# Computed volume per atom, density and elastic constant C33 for crystals that contain nickel

The table lists the volume per atom, density and elastic constant C33 of 16 crystals that contain nickel, all calculated with MACE-MPA-0 in MACE.

| crystal | structure | volume per atom (Å³) | density (g/cm³) | C33 (GPa) |
|---|---|---|---|---|
| ZrNiSi4 | R-3m | 15.830 | 4.585 | 247.47 |
| Ni2Rh | CdI2 type | 12.282 | 9.928 | 406.80 |
| Mn2GaCdNi4 | R-3m | 13.097 | 8.349 | 212.43 |
| FeNiSb | P-62m | 15.249 | 8.577 | 163.75 |
| Ti4Ni3Ir | P4/mmm | 14.058 | 8.265 | 165.25 |
| Ti4NiCu5 | P4/mmm | 13.976 | 6.747 | 131.60 |
| Ni3Sn2IN | R3m | 17.380 | 7.567 | 148.43 |
| Fe5NiRh4 | P4/m | 13.347 | 9.325 | 216.15 |
| GaInNi2Cu2 | P-6m2 | 13.670 | 8.686 | 253.53 |
| TiNiSi2 | P4/mmm | 12.536 | 5.389 | 268.88 |
| CoNiRuGe6 | P3m1 | 16.070 | 7.514 | 171.96 |
| Fe5Ni | R-3m | 13.743 | 6.805 | 93.28 |
| NiPdGe | P-62m | 13.825 | 9.518 | 132.61 |
| Al3NiCu2 | P-3m1 | 12.659 | 5.831 | 259.81 |
| In2Ni | I4/mcm | 18.888 | 8.449 | 97.01 |
| AlNiCuPt | P4mm | 13.056 | 10.948 | 222.63 |

- In general, a larger volume per atom goes with a lower elastic constant C33 in this table.
- Compare CoNiRuGe6 and Fe5Ni. Although the volume per atom of CoNiRuGe6 is larger (16.070 Å³ against 13.743 Å³), its elastic constant C33 (171.96 GPa) is higher than the 93.28 GPa of Fe5Ni.
- Nearly equal in volume per atom, at 13.670 Å³ and 13.743 Å³, GaInNi2Cu2 and Fe5Ni still differ clearly in elastic constant C33, at 253.53 GPa and 93.28 GPa.